# The outward shift of the neighbours and maximum shift of a host atom of point defects in crystals that contain bismuth

In this section we turn to 7 point defects in crystals that contain bismuth, whose outward shift of the neighbours and maximum shift of a host atom were calculated with PBE+D3(BJ) using GPAW and are set out in the table below.

\begin{tabular}{lrrrr}
\hline
crystal & crystal structure & defect & mean outward shift of neighbours (Å) & max. shift of a host atom (Å) \\
\hline
BiTeCl & P6\_3mc & Bi vacancy, cell of 23 atoms & -0.050 & 1.0 \\
Bi3Te2Se & P3m1 & Se-on-Bi antisite (site 6 of 6), cell of 36 atoms & -0.031 & 0.1 \\
Bi4Sb2Te5Se & P3m1 & Sb-on-Bi antisite (site 3 of 4), cell of 36 atoms & -0.048 & 0.1 \\
BiSe & P-3m1 & Bi-on-Se antisite (site 3 of 3), cell of 36 atoms & 0.015 & 0.1 \\
Bi2Te3 & R-3m & Bi vacancy, +1\% biaxial strain in the (0001) plane, cell of 34 atoms & -0.034 & 0.1 \\
BiSbS3 & Cm & S vacancy (next to 2 Sb), cell of 29 atoms & -0.118 & 0.1 \\
BiSI & Pnma & Bi-on-S antisite, cell of 24 atoms & 0.120 & 0.3 \\
\hline
\end{tabular}

If one sets the outward shift of the neighbours against the maximum shift of a host atom, no consistent pattern emerges for these crystals. Among these crystals the outward shift of the neighbours is largest for the Bi-on-S antisite in BiSI, at 0.120 Å, and smallest for the S vacancy in BiSbS3, at −0.118 Å.